Distance to the site's neighbours and density of states near the Fermi level for a set of point defects in crystals that contain platinum

The following values of distance to the site's neighbours and density of states near the Fermi level were computed for 8 point defects in crystals that contain platinum. All calculations were performed with rev-vdW-DF2 in VASP.

```
crystal      crystal structure                                                                defect  mean distance to neighbours (Å)  DOS within 0.4 eV of the Fermi level (states/eV per atom)
Pt3TeSe5                  P31m                                            Fe-doped, cell of 27 atoms                            2.430                                                       0.39
Pt3Te2Se2S2               P3m1                                            As-doped, cell of 36 atoms                            2.545                                                       0.32
Pt2TeSe3                  P3m1                                                                25% Fe                            2.549                                                       0.64
PtWTeS3                   P3m1                                            Ta-doped, cell of 24 atoms                            2.623                                                       0.55
PtSe2                CdI2 type  Nb-doped, +1.5% biaxial strain in the (0001) plane, cell of 27 atoms                            2.635                                                       0.34
Pt3Se5S                   P3m1                                                                 5% Sb                            2.648                                                       0.25
ZrPtSe2S2                 P3m1                                            As-doped, cell of 24 atoms                            2.689                                                       0.19
ZrPtTe2S2                   Pm                                            Br-doped, cell of 24 atoms                            2.723                                                       0.29
```

The distance to the site's neighbours ranges from 2.430 Å for Fe-doped Pt3TeSe5 to 2.723 Å for Br-doped ZrPtTe2S2. If the crystals are compared pairwise, the one with the larger distance to the site's neighbours mostly has the lower density of states near the Fermi level. Exceptions do occur. For Pt2TeSe3 with 25% Fe, a distance to the site's neighbours of 2.549 Å is found together with a density of states near the Fermi level of 0.64 states/eV per atom, and for Fe-doped Pt3TeSe5, a distance to the site's neighbours of 2.430 Å together with a density of states near the Fermi level of 0.39 states/eV per atom. Thus Pt2TeSe3 with 25% Fe has the larger distance to the site's neighbours, but its density of states near the Fermi level is higher. The same is observed for Ta-doped PtWTeS3 relative to As-doped Pt3Te2Se2S2: with 2.623 Å against 2.545 Å, the distance to the site's neighbours of Ta-doped PtWTeS3 is larger, and yet its density of states near the Fermi level is higher, at 0.55 states/eV per atom compared with 0.32 states/eV per atom.